The table lists 8 fluorine interstitials together with their maximum shift of a host atom and defect formation energy, calculated with SevenNet-l3i5+D3(BJ) in SevenNet.

| crystal | crystal structure | defect | max. shift of a host atom (Å) | defect formation energy (eV) |
|---|---|---|---|---|
| PI3 | R-3 | F interstitial, cell of 33 atoms | 1.21 | −2.49 |
| HfZnO3 | R32 | F interstitial, cell of 41 atoms | 0.92 | −0.81 |
| SnSeS | P3m1 | F interstitial, cell of 25 atoms | 0.71 | −1.95 |
| GeO2 | P3_221 | F interstitial, cell of 28 atoms | 0.61 | 0.12 |
| KInS2 | R-3m | F interstitial, cell of 29 atoms | 0.45 | −2.46 |
| Zn6TeSe4S | P3m1 | F interstitial, cell of 37 atoms | 0.28 | −2.22 |
| ScAl2N3 | Cm | F interstitial, cell of 37 atoms | 0.14 | −1.37 |
| InAs | zinc blende | F interstitial, cell of 33 atoms | 0.11 | −2.80 |

Of all crystals listed, the F interstitial in PI3 has the largest maximum shift of a host atom (1.21 Å) and the F interstitial in InAs the smallest (0.11 Å). For the crystals in the table, the defect formation energy does not follow the maximum shift of a host atom in any evident way. The energies listed are those of neutral defects, referred to the pure elements for the atoms added or removed.